Calculated band gap and maximum atomic spin moment of crystals that contain manganese

The table lists the band gap and maximum atomic spin moment of 9 crystals that contain manganese, calculated with HSE03 in the unnamed plane-wave code. Atomic positions and cell parameters were taken from earlier relaxations with PBE. Unlike the other columns, the mean atomic mass was derived from the formula.

```
crystal,band gap (eV),max. spin moment of an atom (μB),mean atomic mass (u)
Li2MgMn3O8 (R-3m),3.272,2.69,24
NaLiMgMn3O8 (R3m),3.078,2.70,25
Na2MgMn3O8 (R-3m),2.783,2.73,26
Li2Mn3CdO8 (R-3m),2.693,2.71,30
MnO (R-3m),2.660,4.25,35
MnAgO2 (P6_3/mmc),0.000,3.59,49
Mn3GaN (Pm-3m),0.000,2.88,50
Mn3GaP (Pm-3m),0.000,3.65,53
Ba2MnO3 (C2/c),2.364,3.91,63
```

MnO has the largest maximum atomic spin moment of all entries, 4.25 μB, while Li2MgMn3O8 has the smallest maximum atomic spin moment, 2.69 μB. Crystals with a higher mean atomic mass tend to have a larger maximum atomic spin moment, although not without exception. Compared with MnO, Mn3GaN has a higher mean atomic mass (50 u against 35 u) and nevertheless a smaller maximum atomic spin moment (2.88 μB against 4.25 μB). A mean maximum atomic spin moment of 2.70 μB is found for the 3 crystals that contain lithium, and one of 3.50 μB for the rest.

Synthesizability is not addressed by calculations of this type, and some of these crystals are hypothetical.